### Crystals of space group R-3: formation energy, volume per atom and density

The values in the table come from SevenNet-0+D3(BJ) calculations in SevenNet 0.13.0 and give the formation energy, volume per atom and density of 17 crystals of space group R-3. The mean atomic mass is given by the formula and is not a calculated result.

| crystal | mean atomic mass (u) | formation energy (eV/atom) | volume per atom (Å³) | density (g/cm³) |
|---|---|---|---|---|
| La2ScAlO6 | 44.58 | -3.55 | 12.0 | 6.1 |
| Sc4Zr3O12 | 33.97 | -3.50 | 12.2 | 4.6 |
| La2YAlO6 | 48.97 | -3.45 | 13.1 | 6.2 |
| Sc4Zr2TiO12 | 31.69 | -3.44 | 11.6 | 4.5 |
| Ba2LaTaO6 | 69.05 | -3.22 | 16.3 | 7.0 |
| La2AlGaO6 | 47.05 | -3.14 | 11.4 | 6.9 |
| Al3GaO6 | 24.67 | -2.83 | 8.9 | 4.6 |
| LiTaO3 | 47.18 | -2.74 | 11.1 | 7.0 |
| AlGaO3 | 28.94 | -2.54 | 9.3 | 5.2 |
| KNbO3 | 36.00 | -2.49 | 15.4 | 3.9 |
| ScGaIn2O6 | 44.03 | -2.20 | 11.9 | 6.1 |
| AlGaIn2O6 | 42.23 | -2.02 | 10.7 | 6.5 |
| KSbO3 | 41.77 | -1.77 | 15.6 | 4.5 |
| NaSbO3 | 38.55 | -1.77 | 13.1 | 4.9 |
| GaIn3O6 | 51.02 | -1.72 | 12.2 | 6.9 |
| InBiO3 | 74.36 | -1.48 | 14.5 | 8.5 |
| SbI3 | 125.62 | -0.70 | 40.6 | 5.1 |

InBiO3 has the highest density in the table, 8.5 g/cm³, and KNbO3 has the lowest, 3.9 g/cm³. Crystals with a higher mean atomic mass tend to have a higher density as well, though the relation is not strict. Compared with La2AlGaO6, SbI3 has a higher mean atomic mass, 125.62 u against 47.05 u, but a density that is lower, 5.1 g/cm³ against 6.9 g/cm³. What makes SbI3 less dense than La2AlGaO6 is the space its atoms occupy, 40.6 Å³ per atom against 11.4 Å³. This more than compensates for their higher mean mass.